Films that contain lead: mean nearest-neighbour distance and minimum direct gap

The table below has 9 films that contain lead in it. The columns are mean nearest-neighbour distance and minimum direct gap. None of it is measured. It all comes from PBEsol runs in GPAW.

```
crystal           crystal structure    film  mean nearest-neighbour distance (Å)  minimum direct gap (eV)
PbF2(001)                      Pnma   7.6 Å                                 2.34                      4.5
CdPbSeS(11-20)                  R3m   4.1 Å                                 2.57                      2.1
PbClF(100)                   P4/nmm   4.1 Å                                 2.46                      3.8
CdPb2SeS2(10-10)              P-3m1   7.1 Å                                 2.66                      1.1
SiPbC2(11-20)                  P3m1   5.1 Å                                 1.91                      0.3
CsPbBr3(010)                   Pnma   9.1 Å                                 2.96                      3.1
CdPbSe2(100)                 Pmn2_1   4.0 Å                                 2.73                      1.0
Pb5Te2Se3(100)                 C2/m  12.7 Å                                 2.90                      0.9
Pb2TeS(11-20)                  P3m1   6.5 Å                                 2.77                      0.5
```

The mean nearest-neighbour distance runs from 1.91 Å for SiPbC2(11-20) up to 2.96 Å for CsPbBr3(010). In this set of crystals, the mean nearest-neighbour distance and the minimum direct gap don't show a clear connection.